**Surface energy and mean nearest-neighbour distance of films that contain nitrogen**

For 14 films that contain nitrogen, surface energy and mean nearest-neighbour distance were calculated with PET-OMat-S, using UPET. The results are collected below.

```
crystal          crystal structure    film  surface energy (J/m²)  mean nearest-neighbour distance (Å)
TaN(10-10)                   P-62m  12.1 Å                  2.117                               2.0851
TiCrN2(110)                 P4/mmm   6.2 Å                  0.921                               2.0553
Al2GaAsN2(100)               I-4m2   6.8 Å                  0.821                               1.9781
Ti2NbN3(010)                  Immm   8.6 Å                  0.993                               2.0777
ZrHfNbN3(010)                 Imm2   4.5 Å                  1.169                               2.2017
VWN2(100)                     Imm2   8.4 Å                  2.612                               2.0567
SrN6(010)                     Fddd   8.6 Å                  0.290                               1.3894
Sc2InN3(110)                I4/mmm   4.6 Å                  0.913                               2.1765
Ta2W2CN3(11-20)               P3m1   5.8 Å                  2.461                               2.0897
In2PN(11-20)                  P3m1   7.8 Å                  0.400                               2.2301
ZrTi5N6(100)                  C2/m   6.5 Å                  1.304                               2.1130
Nb2CN(010)                    C2/m   4.7 Å                  2.450                               2.1663
ZrTiN2(010)                   C2/m   9.3 Å                  2.284                               2.0901
Hf6CN5(100)                   C2/m  13.5 Å                  1.028                               2.2304
```

The table shows no clear relation between surface energy and mean nearest-neighbour distance.